## Table of change in volume per atom and distance to the site's neighbours for oxygen-doped crystals

Please find below the change in volume per atom and distance to the site's neighbours of 8 oxygen-doped crystals, which I calculated with LDA in VASP 6.6.1.

```json
[
  {"crystal": "InN", "crystal structure": "wurtzite", "defect": "O-doped, cell of 36 atoms", "change in volume (%)": 0.5, "mean distance to neighbours (Å)": 2.2067},
  {"crystal": "TaNbVN3", "crystal structure": "P3m1", "defect": "O-doped, cell of 24 atoms", "change in volume (%)": 0.2, "mean distance to neighbours (Å)": 2.1621},
  {"crystal": "Hf2InC", "crystal structure": "P6_3/mmc", "defect": "O-doped, cell of 32 atoms", "change in volume (%)": -0.8, "mean distance to neighbours (Å)": 2.2499},
  {"crystal": "TiMoN2", "crystal structure": "P-6m2", "defect": "O-doped, cell of 36 atoms", "change in volume (%)": 0.1, "mean distance to neighbours (Å)": 2.1501},
  {"crystal": "In3SbP2", "crystal structure": "P3m1", "defect": "O-doped, cell of 24 atoms", "change in volume (%)": -3.2, "mean distance to neighbours (Å)": 2.2818},
  {"crystal": "NbW2C2N", "crystal structure": "P3m1", "defect": "O-doped, cell of 24 atoms", "change in volume (%)": 0.2, "mean distance to neighbours (Å)": 2.2244},
  {"crystal": "GaIn2N3", "crystal structure": "P3m1", "defect": "O-doped, cell of 36 atoms", "change in volume (%)": 0.3, "mean distance to neighbours (Å)": 2.1213},
  {"crystal": "GaAl3N4", "crystal structure": "P3m1", "defect": "O-doped, cell of 32 atoms", "change in volume (%)": 1.0, "mean distance to neighbours (Å)": 1.9455}
]
```

There is a general tendency for the change in volume per atom to be smaller where the distance to the site's neighbours is larger. For O-doped InN and O-doped TiMoN2 the tendency is reversed. The distance to the site's neighbours is 2.2067 Å for O-doped InN and 2.1501 Å for O-doped TiMoN2, while the change in volume per atom is 0.5 % and 0.1 %, so that the change in volume per atom of O-doped InN is larger despite its larger distance to the site's neighbours. Of the crystals in the table, O-doped In3SbP2 has the largest distance to the site's neighbours, at 2.2818 Å, and O-doped GaAl3N4 has the smallest distance to the site's neighbours, at 1.9455 Å.